## Calculated work function and density of states near the Fermi level of films with (10-10) faces

The table below summarises the work function and density of states near the Fermi level of 11 films with (10-10) faces. All values were obtained from PBE calculations performed in the unnamed code.

| crystal | crystal structure | film | work function (eV) | DOS within 0.2 eV of the Fermi level (states/eV per atom) |
|---|---|---|---|---|
| Pd(10-10) | hcp | 19.2 Å | 5.183 | 2.3 |
| NiCu3Pt2(10-10) | P-3m1 | 4.7 Å | 5.180 | 1.0 |
| NiPd5(10-10) | P-3m1 | 4.8 Å | 5.076 | 1.8 |
| FePt(10-10) | R-3m | 4.7 Å | 4.922 | 0.9 |
| MoN(10-10) | P6_3/mmc | 7.4 Å | 4.712 | 0.6 |
| TaVC2(10-10) | R-3m | 5.3 Å | 4.279 | 0.5 |
| TaW2(10-10) | CdI2 type | 11.8 Å | 4.171 | 0.7 |
| TaNb2N3(10-10) | – | 8 Å, Ta at the surface | 3.968 | 0.5 |
| Ti2O(10-10) | CdI2 type | 12.9 Å | 3.621 | 1.0 |
| Zr3HfNb2C3N3(10-10) | P31m | 9.5 Å | 3.510 | 0.5 |
| ZrN(10-10) | NiAs type | 11.1 Å | 3.409 | 0.4 |

The largest work function in the table belongs to Pd(10-10) (5.183 eV), and the smallest to ZrN(10-10) (3.409 eV). A higher density of states near the Fermi level is, for the most part, accompanied by a larger work function.

Comparing Ti2O(10-10) with MoN(10-10) illustrates a departure from the trend. With a density of states near the Fermi level of 1.0 states/eV per atom against 0.6 states/eV per atom, Ti2O(10-10) might be expected to follow the pattern, yet its work function of 3.621 eV is smaller than the 4.712 eV found for MoN(10-10). The 4 crystals that contain nitrogen have a mean work function of 3.900 eV, compared with 4.633 eV for the remainder.